We ran PBE+SOC calculations in VASP for 7 crystals that contain platinum. The table shows the resulting Fermi velocity and density of states near the Fermi level. Structure relaxation was a separate step. It used another method, PBEsol. The mean atomic mass does not come from the calculations. You can get it from the formula alone.

\begin{tabular}{lrrrr}
\hline
crystal & structure & mean Fermi velocity (×10⁵ m/s) & mean atomic mass (u) & DOS within 0.2 eV of the Fermi level (states/eV per atom) \\
\hline
AlPt & I4\_1/amd & 9.44 & 111.0 & 0.20 \\
CuPt & I4\_1/amd & 2.46 & 129.3 & 0.68 \\
LiInPtPb & F-43m & 7.55 & 131.0 & 0.34 \\
SrPtSb & P-6m2 & 5.95 & 134.8 & 0.49 \\
PtRh & I4\_1/amd & 3.38 & 149.0 & 1.63 \\
AgPt & I4\_1/amd & 2.82 & 151.5 & 0.61 \\
InCdPtPb & F-43m & 8.31 & 157.4 & 0.54 \\
\hline
\end{tabular}

As a rule, a higher density of states near the Fermi level comes with a lower Fermi velocity. There may be exceptions. The trend is not strict. For PtRh the density of states near the Fermi level is 1.63 states/eV per atom, for CuPt it is 0.68 states/eV per atom. So PtRh has the higher density of states near the Fermi level. But the Fermi velocity of PtRh (3.38 ×10⁵ m/s) is higher than that of CuPt (2.46 ×10⁵ m/s). The density of states near the Fermi level is highest for PtRh (1.63 states/eV per atom) and lowest for AlPt (0.20 states/eV per atom).